For 9 point defects in crystals that contain indium, the density of states near the Fermi level and outward shift of the neighbours given here were obtained from r2SCAN calculations carried out with VASP.

| crystal | crystal structure | defect | DOS within 0.4 eV of the Fermi level (states/eV per atom) | mean outward shift of neighbours (Å) |
|---|---|---|---|---|
| Nb12Al3In | Pmmm | Al vacancy (site 2 of 2), cell of 31 atoms | 1.16 | 0.01 |
| InP | rock salt | In vacancy, cell of 31 atoms | 0.50 | 0.15 |
| Cr6InSi | Pm-3 | Si-on-In antisite, cell of 32 atoms | 0.71 | -0.11 |
| AlIn2SbP2 | P-3m1 | Al vacancy, cell of 23 atoms | 0.36 | 0.13 |
| AlInSbN | R3m | In-on-Al antisite, cell of 28 atoms | 0.21 | 0.15 |
| InTe | rock salt | In-on-Te antisite, cell of 32 atoms | 0.39 | -0.07 |
| LiInAg2 | Heusler | In vacancy, cell of 31 atoms | 0.28 | -0.23 |
| YIn3 | Cu3Au type | Y vacancy, cell of 31 atoms | 0.44 | -0.11 |
| ScZr2InN4 | R3m | Zr vacancy (site 2 of 2), cell of 31 atoms | 0.12 | 0.12 |

The density of states near the Fermi level and the outward shift of the neighbours show no clear relation to each other in this table. A mean outward shift of the neighbours of 0.10 Å is found for the 3 crystals that contain aluminium, against -0.04 Å for all other entries.